This table covers 7 films that contain nitrogen. For each, it gives the electron affinity, band gap and ionisation energy. We calculated them with HSEsol in the unnamed plane-wave code. The crystal structures had been relaxed with PBE before these calculations.

```json
[
  {"crystal": "BN(110)", "crystal structure": "zinc blende", "film": "9.0 Å", "electron affinity (eV)": 3.92, "band gap (eV)": 3.7, "ionisation energy (eV)": 7.57},
  {"crystal": "ScInN2(11-20)", "crystal structure": "–", "film": "7 Å, Sc at the surface", "electron affinity (eV)": 2.99, "band gap (eV)": 2.3, "ionisation energy (eV)": 5.27},
  {"crystal": "YScIn2N4(11-20)", "crystal structure": "–", "film": "7 Å, Y at the surface", "electron affinity (eV)": 2.69, "band gap (eV)": 2.1, "ionisation energy (eV)": 4.76},
  {"crystal": "ScAlIn2N4(010)", "crystal structure": "Cm", "film": "8.6 Å", "electron affinity (eV)": 3.44, "band gap (eV)": 2.0, "ionisation energy (eV)": 5.47},
  {"crystal": "Al9SbAs2N6(100)", "crystal structure": "–", "film": "10 Å, Sb at the surface", "electron affinity (eV)": 3.65, "band gap (eV)": 2.0, "ionisation energy (eV)": 5.64},
  {"crystal": "Sc3AlN4(010)", "crystal structure": "C2/m", "film": "4.7 Å", "electron affinity (eV)": 2.75, "band gap (eV)": 1.3, "ionisation energy (eV)": 4.03},
  {"crystal": "La4Se3N2(100)", "crystal structure": "Pnnm", "film": "14.4 Å", "electron affinity (eV)": 2.48, "band gap (eV)": 1.1, "ionisation energy (eV)": 3.63}
]
```

The band gap is largest for BN(110), at 3.7 eV. It is smallest for La4Se3N2(100), at 1.1 eV. In most cases, a larger band gap comes with a higher ionisation energy. An exception is ScInN2(11-20). Its band gap of 2.3 eV is larger than the 2.0 eV of Al9SbAs2N6(100). Its ionisation energy of 5.27 eV is lower than the 5.64 eV of Al9SbAs2N6(100).